I ran 12 crystals of space group P1 through VASP 6.6.1 at the PBE+U level. The table gives their formation energy and net spin moment per atom. The mean atomic mass follows from the formula alone. The calculations don't give it.

```
crystal,formation energy (eV/atom),mean atomic mass (u),net moment per atom (μB)
Ba5Cr3Co2O14,-2.440,49.35,0.08
Rb2CrSi3O9,-2.812,30.08,0.13
Na2V2NiO7,-2.153,26.55,0.17
Sr5TaCo2O10,-2.764,49.83,0.28
Li4Fe5Sb3O16,-1.916,33.15,0.18
NaLiCrO3,-2.118,21.65,0.33
Sr2TiCrO6,-3.069,37.11,0.20
Li3Co3AgO6,-1.463,30.88,0.00
Mg2ZnCo2O5,-2.065,31.19,0.00
BaV2Fe2O8,-2.379,36.84,0.61
NaNiAg2F6,-1.963,41.14,0.30
InFeMo2O8,-1.945,40.88,0.42
```

I see no clear link between net spin moment per atom and mean atomic mass in this table. Of these crystals, 3 contain iron. Their mean net spin moment per atom is 0.40 μB, against 0.17 μB for the rest.